In a series of SIESTA 5.4.2 calculations with vdW-DF-C09, the density of states near the Fermi level and maximum atomic spin moment were determined for 6 films with (110) faces, and the table summarizes the outcome. All calculations start from crystal structures that had been relaxed beforehand with PBEsol.

| crystal | crystal structure | film | DOS within 0.2 eV of the Fermi level (states/eV per atom) | max. spin moment of an atom (μB) |
|---|---|---|---|---|
| Mn2NiPd(110) | P4/mmm | 4.1 Å | 0.58 | 3.89 |
| ZrV2Pt2Si(110) | – | 8 Å, Zr at the surface | 0.70 | 1.78 |
| Al2CoAg(110) | P4/mmm | 6.1 Å | 0.79 | 0.01 |
| VPtSi(110) | – | 8 Å, Si at the surface | 0.87 | 1.72 |
| NbV2Pt2Si(110) | – | 8 Å, Nb at the surface | 1.10 | 1.69 |
| NiPt(110) | P4/mmm | 9.5 Å | 1.63 | 0.74 |

As a rule, though not without exceptions, the crystals with a higher density of states near the Fermi level are those with a smaller maximum atomic spin moment. Not all crystals follow the trend, as NbV2Pt2Si(110) and Al2CoAg(110) show. The density of states near the Fermi level is higher for NbV2Pt2Si(110) (1.10 states/eV per atom versus 0.79 states/eV per atom), but the maximum atomic spin moment of NbV2Pt2Si(110), 1.69 μB, is larger than that of Al2CoAg(110), 0.01 μB. The maximum atomic spin moment spans a range from 0.01 μB for Al2CoAg(110) up to 3.89 μB for Mn2NiPd(110).